Below are 15 crystals that contain zirconium with their Young's modulus and transverse speed of sound, each calculated in UPET using PET-OMAD-S.

```
crystal     structure  Young's modulus (GPa)  transverse speed of sound (km/s)
ZrTaCu2         P-6m2                  48.44                              1.27
BaZrS3           Pnma                  74.57                              2.55
ZrHfIn2        Pmc2_1                 121.89                              2.24
ZrPt             Cmcm                 140.62                              2.02
ZrTaGe2          R-3m                 150.33                              2.47
ZrNb3Si4         Pmm2                 155.40                              3.08
ScZrNi4Si4       Cmmm                 170.07                              3.29
ZrHfCo4Si4       Cmmm                 264.56                              3.65
ZrTiN2          P-6m2                 351.55                              4.62
ZrHf6InN8       Fm-3m                 357.96                              3.37
ZrHf3Ta2N6         C2                 370.27                              3.30
ScZr3N4         Pm-3m                 382.17                              4.81
ZrNbN2           Pmm2                 391.90                              4.49
YZr3B8         P6/mmm                 445.18                              5.72
ZrNb2B6          R-3m                 465.89                              5.39
```

A higher transverse speed of sound mostly goes with a higher Young's modulus. Not every pair follows the rule. The transverse speed of sound of BaZrS3 is higher than that of ZrPt, 2.55 km/s against 2.02 km/s, yet its Young's modulus, 74.57 GPa, is lower than that of ZrPt, 140.62 GPa.

Another case: ZrHfCo4Si4 shows a higher transverse speed of sound than ZrHf3Ta2N6 does (3.65 km/s and 3.30 km/s), and still its Young's modulus, at 264.56 GPa, is lower than the 370.27 GPa of ZrHf3Ta2N6. Of the crystals listed, 5 contain nitrogen. Their mean Young's modulus is 370.77 GPa, that of the others 203.69 GPa. Some of these crystals exist only on paper. Whether each can be made lies outside what these calculations show.